Calculations with MS2 in VASP 6.6.1 give the ionisation energy, electron affinity and band gap of the 7 single layers shown in the table. All structures had been relaxed with r2SCAN before these calculations were made.

| crystal | ionisation energy (eV) | electron affinity (eV) | band gap (eV) |
|---|---|---|---|
| Zr3Se2S4 | 6.44 | 5.183 | 1.26 |
| Pt3Se2S4 | 6.32 | 4.369 | 1.95 |
| Zr2PtSe2S4 | 6.29 | 4.902 | 1.39 |
| ZrPt2Se2S4 | 6.11 | 4.671 | 1.44 |
| InTe | 5.59 | 3.848 | 1.75 |
| GaInTe2 | 5.54 | 3.834 | 1.71 |
| GaTe | 5.50 | 3.772 | 1.72 |

The electron affinity and the band gap tend to run in opposite directions: where the electron affinity is larger, the band gap is usually smaller. Compare Pt3Se2S4 and GaInTe2: the electron affinity is 4.369 eV for Pt3Se2S4 and 3.834 eV for GaInTe2, so Pt3Se2S4 has the larger electron affinity. Its band gap, however, is larger: 1.95 eV against 1.71 eV. The largest band gap in the table belongs to Pt3Se2S4, with 1.95 eV. The smallest belongs to Zr3Se2S4, with 1.26 eV.